I calculated the distance to the site's neighbours and change in volume per atom of 17 point defects in crystals that contain silicon with PET-OMat-S, using UPET 0.3.1, and put the results in the table below.

<table>
<tr><th>crystal</th><th>crystal structure</th><th>defect</th><th>mean distance to neighbours (Å)</th><th>change in volume (%)</th></tr>
<tr><td>ThIrSi3</td><td>I4mm</td><td>3.7% Ga, −2% biaxial strain in the (001) plane</td><td>2.572</td><td>0.278</td></tr>
<tr><td>Si3Sn</td><td>R3m</td><td>Sb-doped, cell of 32 atoms</td><td>2.718</td><td>2.130</td></tr>
<tr><td>Si4Ge2SnC3</td><td>P3m1</td><td>N-doped, cell of 30 atoms</td><td>1.840</td><td>0.154</td></tr>
<tr><td>SiGe2</td><td>Imm2</td><td>P-doped, cell of 30 atoms</td><td>2.436</td><td>-0.037</td></tr>
<tr><td>NbSiC2</td><td>P3m1</td><td>Zr-doped, cell of 36 atoms</td><td>2.194</td><td>0.830</td></tr>
<tr><td>Si7Sn</td><td>R3m</td><td>Bi-doped, cell of 32 atoms</td><td>2.656</td><td>0.701</td></tr>
<tr><td>ZrCo2Si2</td><td>I4/mmm</td><td>Ru-doped, cell of 25 atoms</td><td>2.313</td><td>1.690</td></tr>
<tr><td>TiMo2SiC4</td><td>P3m1</td><td>25% Ta</td><td>2.068</td><td>1.694</td></tr>
<tr><td>Si2GeC</td><td>Pmm2</td><td>B-doped, cell of 32 atoms</td><td>2.049</td><td>-3.148</td></tr>
<tr><td>ZrSiO4</td><td>I4_1/a</td><td>Nb-doped, cell of 24 atoms</td><td>2.200</td><td>-0.944</td></tr>
<tr><td>SiGe</td><td>Amm2</td><td>B-doped, −1.2% biaxial strain in the (100) plane, cell of 32 atoms</td><td>2.142</td><td>-1.274</td></tr>
<tr><td>Si5Ge3</td><td>Pm</td><td>10% As</td><td>2.493</td><td>1.288</td></tr>
<tr><td>SiGeO4</td><td>Cmmm</td><td>B-doped, cell of 24 atoms</td><td>2.005</td><td>2.148</td></tr>
<tr><td>Si5SnN8</td><td>Pm</td><td>4.17% O</td><td>1.767</td><td>-0.400</td></tr>
<tr><td>AlMo6Si</td><td>Pm-3</td><td>Ge-doped, cell of 32 atoms</td><td>2.776</td><td>0.418</td></tr>
<tr><td>FeCo2Si</td><td>Heusler</td><td>Ga-doped, cell of 32 atoms</td><td>2.493</td><td>0.776</td></tr>
<tr><td>Si2Ge3Sn</td><td>P3m1</td><td>Fe-doped, cell of 24 atoms</td><td>2.348</td><td>-3.764</td></tr>
</table>

The change in volume per atom ranges from -3.764 % for Fe-doped Si2Ge3Sn up to 2.148 % for B-doped SiGeO4. In this set, the distance to the site's neighbours and the change in volume per atom don't seem to be connected in any obvious way. The distance to the site's neighbours of TiMo2SiC4 with 25% Ta (2.068 Å) is very close to that of B-doped Si2GeC (2.049 Å). Their change in volume per atom is not: I get 1.694 % and -3.148 %.